**Calculated band gap, electron affinity and ionisation energy of single layers that contain chlorine**

This brief covers 12 single layers that contain chlorine. Their band gap, electron affinity and ionisation energy, as listed in the table, were calculated with r2SCAN in VASP. All calculations start from geometries previously relaxed with PBEsol.

```
crystal     band gap (eV)  electron affinity (eV)  ionisation energy (eV)
VCrCl6              0.000                    5.75                     6.6
TiCrCl6             0.351                    5.24                     5.6
FeClO               0.407                    6.45                     6.9
CuCl2               0.803                    6.20                     7.0
Sb2PICl2            1.197                    3.97                     5.2
Zr3Cl4F2            1.350                    2.85                     4.2
Bi2PICl2            1.497                    3.73                     5.2
CdGeBr4Cl2          2.218                    5.20                     7.4
CdGeBr2Cl4          2.636                    5.05                     7.7
CdGeCl6             3.147                    4.91                     8.1
CaMg2Cl6            6.252                    2.35                     8.6
AlClO               6.843                    1.42                     8.3
```

The table shows a tendency for ionisation energy and band gap to increase together: where the ionisation energy is higher, the band gap is mostly larger. VCrCl6 and Zr3Cl4F2 run against this tendency. The ionisation energy of VCrCl6 is higher (6.6 eV against 4.2 eV), yet its band gap is smaller (0.000 eV against 1.350 eV). FeClO and Bi2PICl2 also do not follow the trend. The ionisation energy is higher for FeClO (6.9 eV) than for Bi2PICl2 (5.2 eV), while the band gap of FeClO (0.407 eV) is smaller than that of Bi2PICl2 (1.497 eV). For the 3 crystals that contain cadmium, the ionisation energy averages 7.7 eV. The remaining crystals average 6.4 eV.